This section turns to 9 crystals of space group Fm-3m that contain oxygen, whose lattice parameter a and net spin moment per atom were computed with PBEsol as implemented in VASP and are listed in the table that follows.

```
crystal    a (Å)  net moment per atom (μB)
Ba2RuBiO6  8.444                      0.30
Ba2ZrRuO6  8.160                      0.20
Ba2VSbO6   8.085                      0.20
Sr2ZnOsO6  7.906                      0.20
Sr2CuWO6   7.894                      0.10
Sr2MgOsO6  7.864                      0.17
Sr2TiCrO6  7.685                      0.20
Ca2TiMnO6  7.548                      0.30
LaAl2FeO6  7.404                      0.50
```

For the crystals considered here, knowing the lattice parameter a says little about the net spin moment per atom, as no consistent relation between them can be seen. The mean lattice parameter a is 8.230 Å among the 3 crystals that contain barium and 7.717 Å among those that do not. Of all the crystals listed, Ba2RuBiO6 shows the largest lattice parameter a (8.444 Å), while the smallest lattice parameter a belongs to LaAl2FeO6 (7.404 Å).